**Crystals that contain sulfur: Fermi velocity and volume per atom**

Calculations with PBEsol in Quantum ESPRESSO gave the Fermi velocity and volume per atom listed here for 13 crystals that contain sulfur. Calculations of this kind do not show whether all of these crystals can be made. Some exist only on paper.

```
crystal  structure  mean Fermi velocity (×10⁵ m/s)  volume per atom (Å³)
LiNiSeS       P3m1                             3.7                 15.25
InS      rock salt                             7.9                 21.72
CdHgS2      P4/mmm                             5.5                 20.05
Zr2SN         R-3m                             5.7                 14.66
Zn2TeS      P4/mmm                             5.6                 19.54
HgPbSeS       Pmm2                             6.4                 31.62
MnZnSeS        R3m                             3.2                 17.29
LiTiS2       P-3m1                             3.9                 15.24
MnAlSbS        R3m                             1.8                 24.71
Al2TeS      P4/mmm                             8.4                 20.98
HgS      NiAs type                             4.4                 20.88
Ag2SeS        R-3m                             7.2                 18.48
CdCuSeS       Pmm2                             3.3                 21.96
```

The highest Fermi velocity in the table belongs to Al2TeS, at 8.4 ×10⁵ m/s, and the lowest to MnAlSbS, at 1.8 ×10⁵ m/s. Sorting the crystals by volume per atom reveals no clear pattern in the Fermi velocity. Al2TeS and HgS have nearly the same volume per atom, 20.98 Å³ and 20.88 Å³, but clearly different Fermi velocities, 8.4 ×10⁵ m/s and 4.4 ×10⁵ m/s.